Table 1 lists the density and mean nearest-neighbour distance of 11 crystals of space group I-42m, calculated at the PBE level with VASP 6.6.1. The mean atomic mass is not a calculated quantity but follows directly from the chemical formula.

```
crystal     mean atomic mass (u)  density (g/cm³)  mean nearest-neighbour distance (Å)
NaLaPb2O6                   67.2            7.440                               2.2629
TlAg2AsO4                   69.9            6.979                               2.0464
Zr2HfTiSe8                  86.7            6.011                               2.5859
Ba6HfTiO10                  67.2            5.916                               2.2685
ZnCu2GeTe4                  96.9            5.721                               2.6067
VCu3O4                      38.2            5.319                               1.8814
KAg2AsO4                    49.2            5.054                               2.0511
Zn2AlCuSe4                  67.1            4.857                               2.4457
TiCu4S4                     47.8            4.503                               2.3226
GaAl3N4                     25.8            3.929                               1.9116
Rb3NbTe4                   107.5            3.092                               3.0122
```

With few exceptions, the mean nearest-neighbour distance is larger where the mean atomic mass is higher. For TlAg2AsO4 and TiCu4S4, the trend does not hold: the mean atomic mass is 69.9 u for TlAg2AsO4 and 47.8 u for TiCu4S4, whereas the mean nearest-neighbour distance is 2.0464 Å and 2.3226 Å, respectively, so the mean nearest-neighbour distance of TlAg2AsO4 is smaller. Rb3NbTe4 shows the largest mean nearest-neighbour distance in the set, 3.0122 Å, and VCu3O4 the smallest, 1.8814 Å.